The table lists the band gap, ionisation energy and electron affinity of 9 films with (110) faces. All values were calculated with PBE0@PBE in GPAW. Before these calculations, all structures were relaxed with PBE.

| crystal | crystal structure | film | band gap (eV) | ionisation energy (eV) | electron affinity (eV) |
|---|---|---|---|---|---|
| HfSiO4(110) | I4_1/amd | 9.4 Å | 6.94 | 9.555 | 2.6 |
| SrCO3(110) | Pnma | 5.6 Å | 6.00 | 7.660 | 1.7 |
| Rb2BrCl(110) | P4/mmm | 8.7 Å | 5.70 | 6.677 | 1.0 |
| AlP(110) | zinc blende | 11.7 Å | 2.63 | 6.549 | 3.9 |
| TlI(110) | rock salt | 7.6 Å | 3.30 | 6.096 | 2.8 |
| SnS(110) | Pnma | 7.6 Å | 2.26 | 5.910 | 3.6 |
| AlN(110) | rock salt | 12.9 Å | 3.05 | 5.888 | 2.8 |
| Pb5TeS4(110) | C2/m | 8.2 Å | 2.41 | 5.425 | 3.0 |
| C(110) | diamond | 12.6 Å, H-capped | 3.40 | 3.920 | 0.5 |

Where the electron affinity was larger, the band gap was mostly smaller. Not every pair followed it. HfSiO4(110) had a larger electron affinity than C(110) (2.6 eV against 0.5 eV), but a band gap of 6.94 eV, which was larger than the 3.40 eV of C(110). The largest band gap in the table belonged to HfSiO4(110) (6.94 eV), the smallest to SnS(110) (2.26 eV).